Below: shortest interatomic distances for 6 crystals of space group P2_1/m, as calculated with PBEsol in the unnamed plane-wave code. Mean atomic mass was not a result of the runs. It was worked out from each formula.

```
crystal,mean atomic mass (u),shortest distance (Å)
TaSe3,104,2.58
RbGeBr3,80,2.48
NaOH,13,0.97
V2O5,26,1.56
RbOH,34,0.97
Ti2O3,29,1.93
```

The table showed a tendency for the mean atomic mass to be higher in crystals whose shortest interatomic distance was larger. One case ran the other way: V2O5, with the larger shortest interatomic distance (1.56 Å against 0.97 Å for RbOH), had a mean atomic mass of 26 u, lower than the 34 u of RbOH.